Table of minimum optical phonon frequency and maximum zone-centre phonon frequency without LO shift for crystals of space group I4/mmm

The calculations used PET-MAD-S 1.6 as implemented in UPET. They were carried out for 13 crystals of space group I4/mmm. The table gives the resulting minimum optical phonon frequency and maximum zone-centre phonon frequency without LO shift. The mean atomic mass was taken from the formula. The calculations do not affect it.

```json
[
  {"crystal": "Sc2BN3", "min. optical phonon at Γ (cm⁻¹)": -446, "max. phonon at Γ, no LO shift (cm⁻¹)": 1083, "mean atomic mass (u)": 23.8},
  {"crystal": "Ge3SeS2", "min. optical phonon at Γ (cm⁻¹)": -140, "max. phonon at Γ, no LO shift (cm⁻¹)": 193, "mean atomic mass (u)": 60.2},
  {"crystal": "InAu3Sb2", "min. optical phonon at Γ (cm⁻¹)": 15, "max. phonon at Γ, no LO shift (cm⁻¹)": 145, "mean atomic mass (u)": 158.2},
  {"crystal": "Tl2BC2", "min. optical phonon at Γ (cm⁻¹)": 44, "max. phonon at Γ, no LO shift (cm⁻¹)": 1493, "mean atomic mass (u)": 88.7},
  {"crystal": "K2AgF4", "min. optical phonon at Γ (cm⁻¹)": 53, "max. phonon at Γ, no LO shift (cm⁻¹)": 495, "mean atomic mass (u)": 37.4},
  {"crystal": "Ti2Ta3C5", "min. optical phonon at Γ (cm⁻¹)": 79, "max. phonon at Γ, no LO shift (cm⁻¹)": 641, "mean atomic mass (u)": 69.9},
  {"crystal": "Nb2Mo3", "min. optical phonon at Γ (cm⁻¹)": 101, "max. phonon at Γ, no LO shift (cm⁻¹)": 230, "mean atomic mass (u)": 94.7},
  {"crystal": "SrFe2As2", "min. optical phonon at Γ (cm⁻¹)": 111, "max. phonon at Γ, no LO shift (cm⁻¹)": 319, "mean atomic mass (u)": 69.8},
  {"crystal": "PdIr2", "min. optical phonon at Γ (cm⁻¹)": 122, "max. phonon at Γ, no LO shift (cm⁻¹)": 189, "mean atomic mass (u)": 163.6},
  {"crystal": "Zr3Sn", "min. optical phonon at Γ (cm⁻¹)": 127, "max. phonon at Γ, no LO shift (cm⁻¹)": 220, "mean atomic mass (u)": 98.1},
  {"crystal": "TaW2", "min. optical phonon at Γ (cm⁻¹)": 142, "max. phonon at Γ, no LO shift (cm⁻¹)": 186, "mean atomic mass (u)": 182.9},
  {"crystal": "Ti4CN2", "min. optical phonon at Γ (cm⁻¹)": 234, "max. phonon at Γ, no LO shift (cm⁻¹)": 704, "mean atomic mass (u)": 33.1},
  {"crystal": "VAl3", "min. optical phonon at Γ (cm⁻¹)": 252, "max. phonon at Γ, no LO shift (cm⁻¹)": 402, "mean atomic mass (u)": 33.0}
]
```

Tl2BC2 has the highest maximum zone-centre phonon frequency without LO shift of the table, 1493 cm⁻¹. InAu3Sb2 has the lowest, 145 cm⁻¹. The mean atomic mass and the maximum zone-centre phonon frequency without LO shift tend to move in opposite directions. This holds for most entries. Compare Tl2BC2 with VAl3. Tl2BC2 has the higher mean atomic mass of the two, 88.7 u against 33.0 u. Its maximum zone-centre phonon frequency without LO shift is still higher, 1493 cm⁻¹ against 402 cm⁻¹. This pair is an exception. The 3 crystals that contain carbon have a mean maximum zone-centre phonon frequency without LO shift of 946 cm⁻¹. The others have a mean of 346 cm⁻¹. Negative entries in the phonon table stand for imaginary frequencies. An imaginary frequency means that the structure is not stable in this form.